The table below lists the change in volume per atom and distance to the site's neighbours of 7 sulfur-doped crystals, all of which were calculated with CHGNet 0.3.0+D3(BJ) in the chgnet package.

| crystal | crystal structure | defect | change in volume (%) | mean distance to neighbours (Å) |
|---|---|---|---|---|
| LiI | wurtzite | S-doped, cell of 36 atoms | -1.3 | 2.2942 |
| GaBPN | P-6m2 | S-doped, cell of 36 atoms | -6.2 | 2.2953 |
| ScCl3 | R-3 | S-doped, +1.5% biaxial strain in the (0001) plane, cell of 32 atoms | -0.9 | 2.3925 |
| Sc2Al2InN5 | C2/m | S-doped, cell of 30 atoms | 4.9 | 2.4583 |
| Hg3AsSe4I | P6_3mc | S-doped, cell of 36 atoms | -0.4 | 2.4943 |
| GaIn3Se4 | P3m1 | S-doped, cell of 32 atoms | -0.8 | 2.5429 |
| BaClF | P4/nmm | S-doped, cell of 24 atoms | -0.3 | 3.3047 |

The change in volume per atom ranges from -6.2 % for S-doped GaBPN up to 4.9 % for S-doped Sc2Al2InN5. Looking across the table, the distance to the site's neighbours and the change in volume per atom mostly move together, so that a larger distance to the site's neighbours usually comes with a larger change in volume per atom. This tendency does not hold everywhere. S-doped GaIn3Se4 has a larger distance to the site's neighbours than S-doped Sc2Al2InN5 (2.5429 Å against 2.4583 Å), yet its change in volume per atom of -0.8 % is smaller than the 4.9 % of S-doped Sc2Al2InN5. S-doped Sc2Al2InN5 and S-doped Hg3AsSe4I have almost the same distance to the site's neighbours (2.4583 Å and 2.4943 Å), yet their change in volume per atom differs clearly, at 4.9 % and -0.4 %.